### Crystals of three elements: bulk modulus, band gap and formation energy

We calculated the bulk modulus, band gap and formation energy of 8 crystals of three elements. The method was PBE+D3, and the runs were done in CP2K 2026.2.

```
crystal            bulk modulus (GPa)  band gap (eV)  formation energy (eV/atom)
In4SbAs3 (P-43m)                 48.5           0.00                     -0.2056
SiGeSn2 (R3m)                    49.0           0.00                      0.1192
In3As2P (P3m1)                   54.9           0.00                     -0.2433
In2SbAs (P-4m2)                  45.5           0.00                     -0.1740
In2SeS (P-6m2)                   30.2           0.37                     -0.5917
Sn4SeS7 (P3m1)                   32.9           0.97                     -0.4211
BaSeS (Cc)                       34.3           1.03                     -1.4511
Li2CdCl4 (spinel)                33.3           3.67                     -1.6553
```

Look at the 4 crystals that contain indium. On average their band gap is 0.09 eV. For the rest it is 1.42 eV. Put the formation energy next to the band gap. Where the formation energy is higher, the band gap is mostly smaller. Sn4SeS7 and In2SeS break the pattern. The formation energy of Sn4SeS7 is higher: -0.4211 eV/atom against -0.5917 eV/atom. But its band gap is larger: 0.97 eV against 0.37 eV.